# Point defects in crystals that contain antimony compared by outward shift of the neighbours, density of states near the Fermi level and maximum shift of a host atom

Here are 6 point defects in crystals that contain antimony, with their outward shift of the neighbours, density of states near the Fermi level and maximum shift of a host atom as calculated with LDA using CP2K.

```
crystal	crystal structure	defect	mean outward shift of neighbours (Å)	DOS within 0.4 eV of the Fermi level (states/eV per atom)	max. shift of a host atom (Å)
AlSb	Cmcm	Al vacancy, cell of 31 atoms	0.0	0.356	0.1
GaIn2Sb3	P3m1	In vacancy (site 2 of 2), cell of 23 atoms	-0.4	0.386	0.5
TiSb2	I4/mcm	Ti vacancy, cell of 23 atoms	0.0	0.483	0.1
ZrGeSb	P4/nmm	Zr vacancy, cell of 23 atoms	0.0	0.454	0.2
GeSb2Se4	R-3m	Ge-on-Se antisite (next to 3 Ge and 3 Se), cell of 28 atoms	-0.1	0.377	0.3
In2SbP	P3m1	P-on-In antisite (next to 1 P and 3 Sb), cell of 36 atoms	-0.1	0.150	0.2
```

Where the outward shift of the neighbours is larger, the maximum shift of a host atom is mostly smaller.